Overview of basal-plane product of resistivity and mean free path and phonon-limited resistivity at 300 K in crystals of space group R32

This table collects calculated basal-plane product of resistivity and mean free path and phonon-limited resistivity at 300 K for 9 crystals of space group R32, obtained with r2SCAN in the unnamed plane-wave code.

| crystal | basal-plane product of resistivity and mean free path (×10⁻¹⁶ Ω m²) | resistivity from phonons at 300 K (μΩ cm) |
|---|---|---|
| Al5Mo | 20.7 | 19.17 |
| Al5W | 18.1 | 18.32 |
| VW2N3 | 7.1 | 17.93 |
| VMo2N3 | 7.5 | 15.58 |
| TaAl5 | 23.7 | 12.17 |
| InAu5 | 10.7 | 9.79 |
| InPd5 | 9.2 | 8.01 |
| InAg5 | 12.2 | 4.91 |
| InCu5 | 9.3 | 4.49 |

The basal-plane product of resistivity and mean free path ranges from 7.1 ×10⁻¹⁶ Ω m² for VW2N3 to 23.7 ×10⁻¹⁶ Ω m² for TaAl5. The data give no sign of a clear connection between phonon-limited resistivity at 300 K and basal-plane product of resistivity and mean free path. The 3 crystals that contain aluminium have a mean basal-plane product of resistivity and mean free path of 20.8 ×10⁻¹⁶ Ω m², the others a mean of 9.3 ×10⁻¹⁶ Ω m².